### Crystals that contain bromine: calculated mean nearest-neighbour distance, band gap and density

For 8 crystals that contain bromine, the mean nearest-neighbour distance, band gap and density were calculated with optB88-vdW, using SIESTA. The results are given in the table below.

| crystal | structure | mean nearest-neighbour distance (Å) | band gap (eV) | density (g/cm³) |
|---|---|---|---|---|
| In4BrCl3 | P4/mmm | 3.315 | 1.21 | 4.7 |
| KBr | rock salt | 3.274 | 4.57 | 2.8 |
| CsGeI2Br | Pmm2 | 3.020 | 0.73 | 4.6 |
| Cd2AsBr | R3m | 2.650 | 0.00 | 5.1 |
| Mn2SbBr | P3m1 | 2.644 | 0.00 | 5.3 |
| TaBiBr8 | P2/m | 2.602 | 0.55 | 5.4 |
| Mn2AsBr | P3m1 | 2.478 | 0.00 | 4.8 |
| Mn2PBr | P3m1 | 2.377 | 0.00 | 4.2 |

In most cases, the crystals with a larger band gap are also those with a larger mean nearest-neighbour distance. An exception is found in TaBiBr8 and Cd2AsBr: although the band gap of TaBiBr8 is larger (0.55 eV against 0.00 eV), its mean nearest-neighbour distance is smaller than that of Cd2AsBr (2.602 Å against 2.650 Å). Separating the 3 crystals that contain manganese from the rest gives a mean band gap of 0.00 eV for the former and 1.41 eV for the latter.